The mean nearest-neighbour distance and formation energy of crystals that contain molybdenum

This table holds calculated values, not measured ones: the mean nearest-neighbour distance and formation energy of 11 crystals that contain molybdenum, obtained with PET-OMat-S in UPET 0.3.1. The column for mean atomic mass needs no calculation. It follows from the formula of each crystal.

| crystal | mean nearest-neighbour distance (Å) | formation energy (eV/atom) | mean atomic mass (u) |
|---|---|---|---|
| ZrMoTe8 (P422) | 2.8801 | -0.352 | 120.8 |
| W2MoSi4Ge2 (C2/m) | 2.6202 | -0.234 | 80.1 |
| W2MoSi6 (Fmmm) | 2.6079 | -0.384 | 70.2 |
| NiCuRuMo (F-43m) | 2.5803 | 0.158 | 79.8 |
| Mo6PbS8 (R-3) | 2.4421 | -0.697 | 69.3 |
| WMoC2 (P-3m1) | 2.2125 | 0.010 | 76.0 |
| NbMoN2 (P-3m1) | 2.1995 | -0.706 | 54.2 |
| Ti3Nb2MoN6 (P4/mmm) | 2.1228 | -1.211 | 42.5 |
| CrMoSe2C2 (P2/m) | 2.1162 | 0.603 | 55.0 |
| Mg2CrMoN4 (P-3m1) | 2.0869 | -0.827 | 31.6 |
| Cr2WMoN4 (Cm) | 2.0746 | -0.462 | 55.0 |

Crystals with a larger mean nearest-neighbour distance mostly have a higher mean atomic mass as well. Ti3Nb2MoN6 and Cr2WMoN4 go against this: with 2.1228 Å against 2.0746 Å, Ti3Nb2MoN6 has the larger mean nearest-neighbour distance, while its mean atomic mass (42.5 u) is lower than that of Cr2WMoN4 (55.0 u). The mean nearest-neighbour distance ranges from 2.0746 Å for Cr2WMoN4 to 2.8801 Å for ZrMoTe8.